Comparing minimum direct gaps in crystals of three elements

The table below collects the minimum direct gaps for 13 crystals of three elements, computed with WC in SIESTA 5.4.2. One thing to keep in mind is that the structures were relaxed beforehand with a different method, LDA. Mean atomic mass is different: there is no calculation behind it, just the chemical formula.

| crystal | minimum direct gap (eV) | mean atomic mass (u) |
|---|---|---|
| GaPO4 (P3_121) | 4.9 | 27.4 |
| GaNO4 (P3_121) | 4.4 | 24.6 |
| MgSiO3 (C2/c) | 5.0 | 20.1 |
| MgSiO3 (R-3) | 6.5 | 20.1 |
| Zr2TiO6 (Immm) | 1.9 | 36.3 |
| TaNbO5 (Pmn2_1) | 2.6 | 50.6 |
| ScGa2N3 (P3m1) | 2.4 | 37.7 |
| MgGeN2 (Pna2_1) | 3.0 | 31.2 |
| GaSbO4 (P3_121) | 2.2 | 42.6 |
| Y2CdSe4 (spinel) | 0.5 | 86.6 |
| Zn3SeS2 (Cc) | 2.2 | 56.5 |
| LuAlO3 (R-3) | 4.9 | 50.0 |
| AlGa2P3 (P3m1) | 2.0 | 43.2 |

If we look down the minimum direct gap column, MgSiO3 (R-3) has the largest minimum direct gap, 6.5 eV, while Y2CdSe4 has the smallest minimum direct gap, 0.5 eV. Broadly, crystals with a higher mean atomic mass have a smaller minimum direct gap, though not every pair follows this. Take TaNbO5 and Zr2TiO6, though. The mean atomic mass of TaNbO5 is higher, 50.6 u to 36.3 u, but its minimum direct gap, at 2.6 eV, is larger than the 1.9 eV of Zr2TiO6. Look also at LuAlO3 and ScGa2N3. With 50.0 u against 37.7 u, LuAlO3 has the higher mean atomic mass, but its minimum direct gap of 4.9 eV is larger than the 2.4 eV of ScGa2N3, so this pair breaks the tendency as well.